Calculated values of defect formation energy and maximum gap near the Fermi level for 10 oxygen interstitials follow. Method: r2SCAN. Program: GPAW.

```
crystal	crystal structure	defect	defect formation energy (eV)	max. gap near the Fermi level (eV)
SiO2	P4_2/mnm	O interstitial, cell of 25 atoms	5.97	6.34
CaCl2	fluorite	O interstitial, cell of 25 atoms	1.00	4.71
Si3SnO8	Cmmm	O interstitial, cell of 25 atoms	3.02	4.50
MgAlInO4	Imma	O interstitial, cell of 29 atoms	1.28	3.35
Ta2O5	C2/c	O interstitial, cell of 29 atoms	6.19	3.34
SnSiO4	P2_1	O interstitial, cell of 25 atoms	1.56	2.94
SiGe5N8	I-4	O interstitial, cell of 29 atoms	1.37	2.47
Mg2Cd2TeSe3	Pmm2	O interstitial, cell of 33 atoms	-1.13	1.61
YAuO2	P6_3/mmc	O interstitial, cell of 33 atoms	0.20	1.09
Na3Sb	P6_3/mmc	O interstitial, cell of 25 atoms	-2.06	0.94
```

The largest maximum gap near the Fermi level belongs to the O interstitial in SiO2, at 6.34 eV. The smallest maximum gap near the Fermi level belongs to the O interstitial in Na3Sb, at 0.94 eV. In most cases, the maximum gap near the Fermi level is larger where the defect formation energy is higher. The O interstitial in Ta2O5 has a higher defect formation energy than the O interstitial in CaCl2 (6.19 eV against 1.00 eV). Its maximum gap near the Fermi level is nevertheless smaller: 3.34 eV against 4.71 eV. Averaged over the 4 crystals that contain silicon, the maximum gap near the Fermi level is 4.06 eV. Averaged over the others, it is 2.51 eV. The defects considered are neutral, and atoms are exchanged with the pure elements.